# Results for crystals that contain oxygen (band gap, formation energy and net spin moment per atom)

What follows are calculated band gap, formation energy and net spin moment per atom for 8 crystals that contain oxygen. I did the calculations in GPAW 26.7.0 at the PBEsol level. The column with the mean atomic mass is taken from the formula, not from the calculations. Keep in mind that PBEsol usually gives band gaps smaller than the measured values. One caveat: calculations of this sort cannot confirm that every crystal here can be made, and some are only known on paper.

| crystal | structure | band gap (eV) | mean atomic mass (u) | formation energy (eV/atom) | net moment per atom (μB) |
|---|---|---|---|---|---|
| Co2SO | P3m1 | 0.00 | 41.48 | -0.530 | 0.5 |
| FeRuBi2O6 | R-3m | 0.00 | 67.09 | -1.031 | 0.6 |
| Ca3TiCoO6 | R-3c | 0.00 | 29.37 | -2.641 | 0.3 |
| Ti3VO6 | Pm | 0.00 | 29.05 | -2.746 | 0.0 |
| VPb2BiO6 | P4/mmm | 0.00 | 77.03 | -1.350 | 0.1 |
| Zn2Co2TeSeO2 | P3m1 | 0.00 | 60.90 | -0.268 | 0.7 |
| SrZrRuPbO6 | I-4 | 0.00 | 58.31 | -2.214 | 0.2 |
| CoCu4O5 | P3m1 | 0.00 | 39.31 | -0.470 | 0.3 |

Of all the crystals here, Zn2Co2TeSeO2 has the highest formation energy, -0.268 eV/atom, and Ti3VO6 the lowest formation energy, -2.746 eV/atom. I see a general trend: a higher formation energy usually comes with a larger net spin moment per atom. One case that goes against this is VPb2BiO6 and Ca3TiCoO6: VPb2BiO6 has the higher formation energy of the two (-1.350 eV/atom against -2.641 eV/atom), yet its net spin moment per atom of 0.1 μB is smaller than the 0.3 μB of Ca3TiCoO6. For the 4 crystals that contain cobalt I get a mean formation energy of -0.977 eV/atom, against -1.835 eV/atom for all the others.